**Calculated density of states near the Fermi level and Fermi velocity of crystals that contain copper**

This table gives the density of states near the Fermi level and Fermi velocity of 9 crystals that contain copper. The values come from WC calculations run in Elk. These calculations start from structures relaxed with PBEsol. The mean atomic mass follows directly from the formula of each crystal.

\begin{tabular}{lrrrr}
\hline
crystal & structure & mean atomic mass (u) & DOS within 0.2 eV of the Fermi level (states/eV per atom) & mean Fermi velocity (×10⁵ m/s) \\
\hline
InCuSn & I4mm & 99.0 & 0.419 & 10.73 \\
Cu3Au & Cu3Au type & 96.9 & 0.280 & 8.27 \\
AlCuAu & half-Heusler & 95.8 & 0.361 & 11.60 \\
CuSn & NiAs type & 91.1 & 0.310 & 11.82 \\
CuAgRu & P3m1 & 90.8 & 0.946 & 3.95 \\
CuMo3 & Cu3Au type & 87.8 & 0.577 & 6.25 \\
ScCu & CsCl type & 54.3 & 0.682 & 4.80 \\
AlCu & NiAs type & 45.3 & 0.319 & 7.31 \\
CuO & P4\_2/mmc & 39.8 & 0.559 & 2.96 \\
\hline
\end{tabular}

The Fermi velocity mostly falls as the density of states near the Fermi level rises. Crystals with a higher density of states near the Fermi level usually show a lower Fermi velocity. Against the trend, the Fermi velocity of InCuSn is higher than that of AlCu, at 10.73 ×10⁵ m/s against 7.31 ×10⁵ m/s. This holds although the density of states near the Fermi level of InCuSn is higher, at 0.419 states/eV per atom against 0.319 states/eV per atom. Among these crystals, the density of states near the Fermi level is highest for CuAgRu (0.946 states/eV per atom). It is lowest for Cu3Au (0.280 states/eV per atom).